Calculated values of formation energy, volume per atom and effective electron mass are given below for 15 crystals of space group Pmmn. All calculations used PBEsol and were run in VASP 6.6.1. These results say nothing about whether every crystal listed can be synthesised. Some are known only from calculation.

| crystal | formation energy (eV/atom) | volume per atom (Å³) | electron mass (mₑ) |
|---|---|---|---|
| K3AuSi4 | -0.1591 | 28.46 | 0.570 |
| Cs3AuGe4 | -0.2939 | 35.13 | 0.921 |
| MgPbS2 | -0.9508 | 21.74 | 0.265 |
| RbNaO2 | -1.0413 | 17.29 | 0.927 |
| ZnSnO2 | -1.1201 | 13.61 | 0.130 |
| SnPbCl2O | -1.1938 | 22.40 | 0.351 |
| HfGeO4 | -2.4907 | 10.37 | 0.266 |
| Nb2O5 | -2.7585 | 13.87 | 0.586 |
| LiTa3O8 | -2.7863 | 13.34 | 1.017 |
| KTa3O8 | -2.8237 | 15.54 | 1.043 |
| Sr2CaWO6 | -2.8407 | 14.27 | 1.227 |
| Ta2O5 | -2.9033 | 13.82 | 0.410 |
| HfTiO4 | -3.3055 | 10.24 | 0.918 |
| Ca2Mg2OF6 | -3.5300 | 12.34 | 0.505 |
| ZrHfO4 | -3.5919 | 10.94 | 0.887 |

Cs3AuGe4 shows the largest volume per atom in the table, at 35.13 Å³, whilst HfTiO4 shows the smallest, at 10.24 Å³. There is a general tendency for the volume per atom to be larger where the formation energy is higher. Compare HfGeO4 with Ta2O5: formation energy -2.4907 eV/atom against -2.9033 eV/atom, volume per atom 10.37 Å³ against 13.82 Å³. Here the higher formation energy comes with a smaller volume per atom, contrary to the tendency. For the 12 entries that contain oxygen, the mean volume per atom is 14.00 Å³. The remaining entries have a mean of 28.44 Å³.